For 11 crystals that contain chlorine, the band gaps were computed with LDA using FLEUR, and the results are collected in the following table. The geometries were taken from an earlier relaxation with PBEsol. Mean atomic masses were derived from the formulas and are not outputs of the calculations.

```
crystal     structure  mean atomic mass (u)  band gap (eV)
K4ClF3          Pm-3m                  31.1          5.257
Cs2NaLaCl6      Fm-3m                  64.0          4.753
Cs2ScAgCl6      Fm-3m                  63.1          3.091
SnClF          P4/nmm                  57.7          2.229
Ca2SbCl          P3m1                  59.3          1.205
Rb2CuBiCl6      Fm-3m                  65.6          0.846
InCl             Cmcm                  75.1          0.773
CsNiCl3      P6_3/mmc                  59.6          0.619
Cs2AgAuCl6     I4/mmm                  78.3          0.499
Ag4AsCl          R-3m                  90.3          0.000
BaSrPCl        P4/mmm                  72.8          0.000
```

In general, the mean atomic mass is lower where the band gap is larger. Compare Cs2NaLaCl6 and Ca2SbCl: the band gap is larger for Cs2NaLaCl6 (4.753 eV against 1.205 eV), whereas the mean atomic mass of Cs2NaLaCl6 is higher (64.0 u against 59.3 u). This does not follow the tendency.